### Point defects in crystals that contain sulfur: distance to the site's neighbours and change in volume per atom

For 6 point defects in crystals that contain sulfur, the distance to the site's neighbours and change in volume per atom were calculated with rVV10 in the unnamed code and are given below.

```
crystal    crystal structure                      defect  mean distance to neighbours (Å)  change in volume (%)
GeS2                P4_2/nmc  Br-doped, cell of 24 atoms                             2.59                   2.9
TiNb2PtS8               P3m1  Zr-doped, cell of 48 atoms                             2.57                   0.8
SiS2               CdI2 type                    2.08% Se                             2.46                   0.4
ZrHf3S8                 C2/m                    6.25% As                             2.71                   0.0
Sn2SeS                Pmn2_1                      25% Al                             2.43                  -2.5
MoTeS                   P3m1                       25% N                             2.13                  -4.7
```

Across the table, change in volume per atom and distance to the site's neighbours largely rise together. Zr-doped TiNb2PtS8 and ZrHf3S8 with 6.25% As do not follow this: Zr-doped TiNb2PtS8 has the larger change in volume per atom (0.8 % against 0.0 %), but its distance to the site's neighbours is smaller (2.57 Å against 2.71 Å).